# Results for crystals of space group P3m1 that contain sulfur: minimum direct gaps

This entry records the minimum direct gaps of 6 crystals of space group P3m1 that contain sulfur. The values came from r2SCAN+D3(BJ) calculations run in GPAW 26.7.0. The calculations started from structures already relaxed with PBE. The column for mean atomic mass came from the chemical formula alone, not from any calculation.

| crystal | minimum direct gap (eV) | mean atomic mass (u) |
|---|---|---|
| ZnS | 2.6 | 48.72 |
| MgZnCdS3 | 2.1 | 49.71 |
| MgCdSeS | 1.9 | 61.94 |
| Zn2CdHgS4 | 1.1 | 71.50 |
| ZnHgS2 | 0.8 | 82.52 |
| Mg2Cd2TeS3 | 0.8 | 62.15 |

MgCdSeS and Mg2Cd2TeS3 had nearly the same mean atomic mass (61.94 u and 62.15 u) but clearly different values of minimum direct gap (1.9 eV and 0.8 eV). Crystals with a higher mean atomic mass mostly had a smaller minimum direct gap. Against this tendency, the minimum direct gap of Zn2CdHgS4 (1.1 eV) was larger than that of Mg2Cd2TeS3 (0.8 eV), even though Zn2CdHgS4 had the higher mean atomic mass (71.50 u against 62.15 u).